Comparing crystals that contain phosphorus by formation energy and isotopically pure lattice thermal conductivity at 300 K

For 12 crystals that contain phosphorus, the table gives the formation energy and isotopically pure lattice thermal conductivity at 300 K as calculated with PET-OMat-S. The calculations were run in UPET.

```
crystal	formation energy (eV/atom)	lattice thermal conductivity at 300 K, single isotopes (W/(m K))
Al2GaP2N (Cm)	-0.61	29.9
Ga6Sb5P (Pmm2)	-0.16	11.8
Al6Sb5P (Pmm2)	-0.20	19.6
AlBP2 (P-4m2)	-0.27	89.8
In6Sb5P (Pmm2)	-0.12	6.7
Al3InAsP3 (Pmm2)	-0.48	27.5
CaBe2P2 (P-3m1)	-0.75	22.0
AlB3P4 (P-43m)	-0.22	87.3
AlP (zinc blende)	-0.63	91.4
B3SbP2 (Imm2)	-0.08	142.1
BaZn2P2 (P-3m1)	-0.65	3.7
GaInAsP (Pmc2_1)	-0.29	20.2
```

Looking at the isotopically pure lattice thermal conductivity at 300 K column, B3SbP2 comes out on top with 142.1 W/(m K) and BaZn2P2 at the bottom with 3.7 W/(m K). For these crystals, the isotopically pure lattice thermal conductivity at 300 K does not follow the formation energy in any clear way. Taken together, the 3 crystals in the table that contain boron have a mean isotopically pure lattice thermal conductivity at 300 K of 106.4 W/(m K). For the other crystals, the mean is 25.9 W/(m K). The isotopically pure lattice thermal conductivity at 300 K decreases at each step of the series Al6Sb5P 19.6 W/(m K), Ga6Sb5P 11.8 W/(m K), In6Sb5P 6.7 W/(m K). In this series, one element moves down a group while the rest stay the same. Not every crystal considered here is necessarily one that can be made, and calculations like these do not settle the question. Some exist only on paper.